For 12 crystals that contain antimony, we calculated the elastic constant C11, elastic constant C12 and maximum zone-centre phonon frequency without LO shift with PET-MAD-S 1.6 in UPET 0.3.1, and the results are listed in the table. A word of caution: whether all of these crystals can be made is not something these calculations reveal. Some exist only on paper.

| crystal | C11 (GPa) | C12 (GPa) | max. phonon at Γ, no LO shift (cm⁻¹) |
|---|---|---|---|
| AlGa4Sb5 (I-4m2) | 91.0 | 18.89 | 327 |
| Ga5In3Sb8 (P3m1) | 82.3 | 29.32 | 218 |
| In7Sb6As (R3m) | 78.5 | 30.43 | 210 |
| Al3In3Sb5P (P3m1) | 83.4 | 32.97 | 358 |
| In2SbP (R3m) | 84.8 | 34.40 | 297 |
| AlSbP2 (R3m) | 103.0 | 36.50 | 503 |
| GaInSbAs (P3m1) | 93.0 | 36.77 | 238 |
| GaBSbAs (R3m) | 164.6 | 39.61 | 615 |
| BaSn2Sb2 (P-3m1) | 42.6 | 46.13 | 134 |
| B4SbAs2P (R3m) | 294.7 | 61.06 | 746 |
| Ga2SbF (R-3m) | 50.7 | 92.47 | 135 |
| AlBSbN (R3m) | 114.5 | 108.77 | 846 |

In most cases, going to a crystal with a higher maximum zone-centre phonon frequency without LO shift also brings a higher elastic constant C11. Al3In3Sb5P and GaInSbAs run against this: Al3In3Sb5P has the higher maximum zone-centre phonon frequency without LO shift (358 cm⁻¹ against 238 cm⁻¹), yet its elastic constant C11 is lower (83.4 GPa against 93.0 GPa).